Calculated values, MACE-MPA-0 in MACE 0.3.16: formation energy, Poisson's ratio and maximum zone-centre phonon frequency without LO shift for 9 crystals of space group Pm that contain silicon, one row per crystal.

```
crystal,formation energy (eV/atom),Poisson's ratio,"max. phonon at Γ, no LO shift (cm⁻¹)"
SiGePbN4,-0.001,0.3419,790.53
Ni5PtSi4Ge2,-0.363,0.3419,365.84
HfNb2NiSi4,-0.529,0.3255,428.03
Hf2NbNiSi4,-0.567,0.3188,416.12
CoPd5Si2Ge,-0.580,0.3540,361.45
NiPdPt2Si4,-0.608,0.3189,392.08
CoIr3Si4,-0.655,0.2980,448.10
CdSiH2O4,-1.698,0.2808,2894.15
Si2GeSnO8,-2.195,0.2450,855.17
```

- Crystals with a higher Poisson's ratio mostly have a higher formation energy as well, though not in every case.
- One exception is CoPd5Si2Ge: its Poisson's ratio is higher than that of HfNb2NiSi4 (0.3540 against 0.3255), yet its formation energy is lower (-0.580 eV/atom against -0.529 eV/atom).
- The formation energy of SiGePbN4, -0.001 eV/atom, is the highest formation energy here, while that of Si2GeSnO8, -2.195 eV/atom, is the lowest formation energy.